**Computed band gaps for a set of crystals of three elements**

Calculations with TPSSh in VASP 6.6.1 provide the band gaps of 6 crystals of three elements, which are set out in the table below. The calculations start from crystal structures that had already been relaxed with PBEsol. The mean atomic mass listed in the table is not a result of the calculations but follows directly from the chemical formula.

```json
[
  {"crystal": "GeSnTe2 (Cm)", "band gap (eV)": 0.571, "mean atomic mass (u)": 112},
  {"crystal": "Tl3BiSe3 (R3m)", "band gap (eV)": 1.174, "mean atomic mass (u)": 151},
  {"crystal": "Tl3SbSe3 (R3m)", "band gap (eV)": 1.387, "mean atomic mass (u)": 139},
  {"crystal": "GdGaO3 (cubic perovskite)", "band gap (eV)": 3.479, "mean atomic mass (u)": 55},
  {"crystal": "LaGaO3 (cubic perovskite)", "band gap (eV)": 4.212, "mean atomic mass (u)": 51},
  {"crystal": "Li3PO4 (Pmn2_1)", "band gap (eV)": 7.322, "mean atomic mass (u)": 14}
]
```

Within this set, Li3PO4 has the largest band gap, at 7.322 eV, whereas GeSnTe2 has the smallest band gap, at 0.571 eV. Looking across the table, the mean atomic mass is mostly lower where the band gap is larger, even if this does not hold for every pair of crystals. Tl3BiSe3 runs against this tendency: its band gap of 1.174 eV is larger than that of GeSnTe2 (0.571 eV), yet its mean atomic mass, 151 u, is higher than the 112 u found for GeSnTe2. For the 3 crystals that contain oxygen, the band gap averages 5.004 eV, whereas for the remaining crystals it averages 1.044 eV.